For 8 films with (100) faces I calculated the ionisation energy, electron affinity and minimum direct gap with PBE+D3(BJ), using VASP, and the following table sets out the results. Before these calculations, the structures had been relaxed with another method, namely PBEsol.

```json
[
  {"crystal": "SrCdSbF(100)", "crystal structure": "P4/nmm", "film": "4.4 Å", "ionisation energy (eV)": 3.586, "electron affinity (eV)": 3.210, "minimum direct gap (eV)": 0.379},
  {"crystal": "KC(100)", "crystal structure": "Immm", "film": "7.0 Å", "ionisation energy (eV)": 3.828, "electron affinity (eV)": 1.046, "minimum direct gap (eV)": 2.994},
  {"crystal": "Al4N3F3(100)", "crystal structure": "C2", "film": "16.2 Å", "ionisation energy (eV)": 4.762, "electron affinity (eV)": 3.085, "minimum direct gap (eV)": 1.740},
  {"crystal": "Ga3SbAs2(100)", "crystal structure": "I-4m2", "film": "4.1 Å", "ionisation energy (eV)": 4.824, "electron affinity (eV)": 3.863, "minimum direct gap (eV)": 0.962},
  {"crystal": "Bi2SO2(100)", "crystal structure": "I4/mmm", "film": "3.8 Å", "ionisation energy (eV)": 4.940, "electron affinity (eV)": 3.237, "minimum direct gap (eV)": 1.731},
  {"crystal": "Al2BSbAs2(100)", "crystal structure": "Imm2", "film": "7.8 Å", "ionisation energy (eV)": 5.214, "electron affinity (eV)": 4.511, "minimum direct gap (eV)": 0.703},
  {"crystal": "Ga2InN3(100)", "crystal structure": "Cmc2_1", "film": "9.9 Å", "ionisation energy (eV)": 6.052, "electron affinity (eV)": 4.781, "minimum direct gap (eV)": 1.294},
  {"crystal": "SiO2(100)", "crystal structure": "Pna2_1", "film": "12.7 Å", "ionisation energy (eV)": 6.898, "electron affinity (eV)": 4.500, "minimum direct gap (eV)": 2.406}
]
```

At one end of the range in electron affinity stands Ga2InN3(100) with 4.781 eV, at the other KC(100) with 1.046 eV. As a rough rule, the higher the ionisation energy, the larger the electron affinity, with some exceptions. Compare KC(100) and SrCdSbF(100). The ionisation energy is 3.828 eV for KC(100) and 3.586 eV for SrCdSbF(100), the electron affinity 1.046 eV and 3.210 eV. Here the crystal with the higher ionisation energy has the smaller electron affinity, contrary to the trend.